### Table of minimum direct gaps for crystals that contain cadmium

This table gives minimum direct gaps for 10 crystals that contain cadmium. The values are not measured. They were calculated with PBEsol, using Quantum ESPRESSO. Before these calculations, the structures had been relaxed with PBE, which is a different method. Unlike the other columns, the mean atomic mass is fixed by the formula and needs no calculation. Keep in mind that a calculated crystal is not necessarily one that can be made. Some of the crystals here exist only on paper.

```
crystal	structure	mean atomic mass (u)	minimum direct gap (eV)
CdHClO	P6_3mc	41	2.3
In2CdO4	spinel	58	0.9
MgCdSeS	P3m1	62	1.2
CdS	P6_3mc	72	0.9
ZnCdSe2	P3m1	84	0.5
Cd5TeSeS3	Imm2	86	0.3
Cd3TeSeS	Imm2	96	0.3
CdPbSeS	P6_3mc	108	1.1
ZnCdTe2	P3m1	108	0.5
Cd5Te4Se	R3m	115	0.2
```

- CdHClO has the largest minimum direct gap, 2.3 eV. Cd5Te4Se has the smallest, 0.2 eV.
- The mean atomic mass and the minimum direct gap tend to move in opposite directions: a higher mean atomic mass usually goes with a smaller minimum direct gap.
- The tendency does not hold for CdPbSeS and ZnCdSe2. For CdPbSeS, the mean atomic mass is 108 u and the minimum direct gap is 1.1 eV. For ZnCdSe2, they are 84 u and 0.5 eV. So CdPbSeS has the higher mean atomic mass but the larger minimum direct gap.
- Likewise, ZnCdTe2 does not follow the tendency when set against Cd5TeSeS3. With 108 u, ZnCdTe2 has the higher mean atomic mass, while Cd5TeSeS3 has 86 u. The minimum direct gap of ZnCdTe2, however, is larger: 0.5 eV, where Cd5TeSeS3 has 0.3 eV.
- For the 4 crystals that contain tellurium, the mean minimum direct gap is 0.3 eV, compared with 1.1 eV for the others.